# The lattice parameter b and volume per atom of crystals of space group Pmn2_1 that contain copper

For this part of the work we calculated the lattice parameter b and volume per atom of 6 crystals of space group Pmn2_1 that contain copper, using PBEsol as implemented in Quantum ESPRESSO 7.5, and the results are collected in the table below.

```
crystal	b (Å)	volume per atom (Å³)
CuAgSb2Se4	6.388	24.25
Cu3AsS4	6.353	17.69
CuAgSb2S4	6.104	21.24
CuAgSb2O4	5.343	14.24
TiAl2Cu	5.272	14.46
Al2CoCu	4.709	12.17
```

- Among these crystals, CuAgSb2Se4 has the largest lattice parameter b, at 6.388 Å, while Al2CoCu has the smallest, at 4.709 Å.
- As the volume per atom becomes larger, the lattice parameter b generally becomes larger as well, though a few crystals may depart from this pattern.
- This tendency does not hold everywhere. CuAgSb2S4 has a larger volume per atom than Cu3AsS4 (21.24 Å³ against 17.69 Å³), yet its lattice parameter b of 6.104 Å is smaller than the 6.353 Å of Cu3AsS4.
- Along CuAgSb2O4 5.343 Å, CuAgSb2S4 6.104 Å, CuAgSb2Se4 6.388 Å, where only one element is replaced by the next one down its group, each step brings a rise in the lattice parameter b.